# Crystals of space group P4_2/mmc that contain oxygen: mean nearest-neighbour distance, formation energy and density

The following table gives calculated mean nearest-neighbour distance, formation energy and density for 10 crystals of space group P4_2/mmc that contain oxygen. The calculations used PBEsol and were carried out with the unnamed plane-wave code. Unlike the other columns, the mean atomic mass is obtained from the formula alone. Calculations of this kind do not show whether all of these crystals can be made. Some of them exist only on paper.

<table>
<tr><th>crystal</th><th>mean nearest-neighbour distance (Å)</th><th>mean atomic mass (u)</th><th>formation energy (eV/atom)</th><th>density (g/cm³)</th></tr>
<tr><td>PtO</td><td>2.036</td><td>106</td><td>−0.28</td><td>13.8</td></tr>
<tr><td>BaSrHfPbO6</td><td>2.244</td><td>71</td><td>−2.56</td><td>8.0</td></tr>
<tr><td>BaSrHfSnO6</td><td>2.222</td><td>62</td><td>−2.86</td><td>7.4</td></tr>
<tr><td>KEuHfNbO6</td><td>2.164</td><td>56</td><td>−2.98</td><td>7.0</td></tr>
<tr><td>BaSrHfTiO6</td><td>2.154</td><td>55</td><td>−3.31</td><td>6.9</td></tr>
<tr><td>BaSrZrHfO6</td><td>2.241</td><td>59</td><td>−3.38</td><td>6.9</td></tr>
<tr><td>BaSrZrSnO6</td><td>2.224</td><td>53</td><td>−2.85</td><td>6.3</td></tr>
<tr><td>CuO</td><td>1.927</td><td>40</td><td>−0.61</td><td>6.2</td></tr>
<tr><td>BaSrZrTiO6</td><td>2.150</td><td>46</td><td>−3.29</td><td>5.8</td></tr>
<tr><td>LiO</td><td>1.894</td><td>11</td><td>−1.11</td><td>1.8</td></tr>
</table>

A higher mean atomic mass goes, for most of the crystals, with a higher density. One case that departs from this is BaSrZrHfO6, whose mean atomic mass of 59 u exceeds the 56 u of KEuHfNbO6, while its density of 6.9 g/cm³ is lower than the 7.0 g/cm³ of KEuHfNbO6. Throughout this data set, density is related to two other quantities: it is the mean atomic mass (in u) over the volume per atom (in Å³), times 1.6605 for a result in g/cm³.